The maximum zone-centre phonon frequency without LO shift and lattice parameter a in this table belong to 7 crystals of the Cu3Au type and result from calculations with PW91 in SIESTA. The mean atomic mass is not a result of the calculations. It follows directly from the formula.

| crystal | max. phonon at Γ, no LO shift (cm⁻¹) | a (Å) | mean atomic mass (u) |
|---|---|---|---|
| FeCo3 | 304.09 | 3.55 | 58 |
| Ag3Au | 172.70 | 4.17 | 130 |
| NiCu3 | 284.57 | 3.58 | 62 |
| Cu3Pt | 228.07 | 3.73 | 96 |
| FePd3 | 221.88 | 3.89 | 94 |
| Cu3Pd | 240.16 | 3.71 | 74 |
| AuPd3 | 191.17 | 4.00 | 129 |

Ranking by lattice parameter a reverses the ranking by maximum zone-centre phonon frequency without LO shift completely. FeCo3 has the highest maximum zone-centre phonon frequency without LO shift in the table, 304.09 cm⁻¹, and Ag3Au has the lowest, 172.70 cm⁻¹.